Films that contain fluorine, minimum direct gap, electron affinity and ionisation energy

For 11 films that contain fluorine I ran HSE06@PBE calculations in GPAW to get the minimum direct gap, electron affinity and ionisation energy. The values are in the table. The crystal structures had been relaxed with PBE before these calculations.

```
crystal        crystal structure    film  minimum direct gap (eV)  electron affinity (eV)  ionisation energy (eV)
CaF2(111)               fluorite   9.6 Å                     8.86                   1.199                    9.84
BaSrF4(100)               Pmn2_1   4.0 Å                     8.38                   1.174                    9.55
CsSbF6(11-20)                R-3   8.2 Å                     7.55                   3.843                   11.40
RbF(001)               rock salt   8.6 Å                     6.76                   0.717                    7.46
ZnF2(001)                 rutile   4.8 Å                     6.31                   3.728                    9.88
Al4As3F3(010)                 Cm   7.9 Å                     2.64                   3.496                    6.13
NaF(001)               rock salt  11.7 Å                     7.68                   0.942                    8.63
SnF2(001)               P4_12_12  10.6 Å                     4.37                   2.091                    6.46
LuF3(10-10)                P-3m1  10.1 Å                     9.28                   1.852                   11.06
LiAgF2(110)                I-42d   9.2 Å                     3.60                   4.192                    7.78
CsKF2(110)                P4/mmm   8.8 Å                     6.23                   0.688                    6.91
```

The minimum direct gap runs from 2.64 eV for Al4As3F3(010) up to 9.28 eV for LuF3(10-10). On the whole the minimum direct gap goes up with the ionisation energy, with some exceptions. Compare CsSbF6(11-20) and CaF2(111). The ionisation energy of CsSbF6(11-20) is higher (11.40 eV against 9.84 eV), and still its minimum direct gap is smaller (7.55 eV against 8.86 eV).